Table of substitution energy and maximum atomic spin moment, point defects in crystals that contain sulfur

Below are substitution energy and maximum atomic spin moment of 9 point defects in crystals that contain sulfur. The values come from r2SCAN+D3(BJ) calculations run in GPAW 26.7.0.

| crystal | crystal structure | defect | substitution energy (eV) | max. spin moment of an atom (μB) |
|---|---|---|---|---|
| PtSnS4 | P-3m1 | As-doped, cell of 24 atoms | 1.034 | 0.157 |
| Sb2S3 | Pnma | Bi-doped, cell of 40 atoms | 2.021 | 0.192 |
| WS2 | P6_3/mmc | Ru-doped, cell of 24 atoms | 3.098 | 0.858 |
| HfTiS4 | P3m1 | V-doped, cell of 24 atoms | 1.801 | 1.133 |
| SnS2 | CdI2 type | V-doped, cell of 27 atoms | -0.557 | 1.145 |
| VMoS4 | P-6m2 | Sb-doped, cell of 24 atoms | 4.494 | 1.219 |
| VWTe2S2 | P-6m2 | Sb-doped, cell of 24 atoms | 3.060 | 1.245 |
| GeS2 | P4_2/nmc | Cr-doped, cell of 24 atoms | -0.065 | 1.963 |
| W3MoS8 | Pmm2 | Fe-doped, cell of 24 atoms | 3.109 | 2.447 |

At the top of the maximum atomic spin moment range is Fe-doped W3MoS8 with 2.447 μB. At the bottom is As-doped PtSnS4 with 0.157 μB. Maximum atomic spin moment and substitution energy show no clear relation in this table. V-doped HfTiS4 (1.133 μB) and V-doped SnS2 (1.145 μB) are close in maximum atomic spin moment, yet their substitution energy is 1.801 eV and -0.557 eV.